# Results for films that contain antimony, ionisation energy, electron affinity and minimum direct gap

Below, the ionisation energy, electron affinity and minimum direct gap of 9 films that contain antimony are shown. These values were obtained from PBE+D3(BJ) calculations in VASP 6.6.1. The crystal structures were relaxed beforehand with PBEsol. This is a different method.

| crystal | crystal structure | film | ionisation energy (eV) | electron affinity (eV) | minimum direct gap (eV) |
|---|---|---|---|---|---|
| Li3SbO4(100) | I4/mmm | 10.4 Å | 5.76 | 3.986 | 1.9 |
| AlIn2Sb2P(010) | Cm | 6.6 Å | 4.95 | 4.634 | 0.7 |
| GaInSbAs(11-20) | R3m | 4.3 Å | 4.92 | 3.703 | 1.5 |
| Ga2In3SbAs4(100) | Imm2 | 4.2 Å | 4.88 | 3.904 | 1.0 |
| Ga3SbAs2(11-20) | P3m1 | 8.3 Å | 4.76 | 3.936 | 1.0 |
| Ga2SbAs(11-20) | R3m | 8.3 Å | 4.69 | 3.929 | 0.9 |
| Ga2InSb2As(11-20) | P3m1 | 8.6 Å | 4.63 | 3.901 | 0.9 |
| GaIn2Sb3(11-20) | P3m1 | 9.0 Å | 4.54 | 3.872 | 0.9 |
| SrCdSbF(100) | P4/nmm | 8.9 Å | 3.02 | 2.503 | 0.6 |

On the whole, the electron affinity is larger in crystals whose ionisation energy is higher. The trend is not without exceptions. GaInSbAs(11-20) is an exception. Its ionisation energy is higher than that of Ga2SbAs(11-20) (4.92 eV against 4.69 eV). Yet its electron affinity, 3.703 eV, is smaller than that of Ga2SbAs(11-20), 3.929 eV.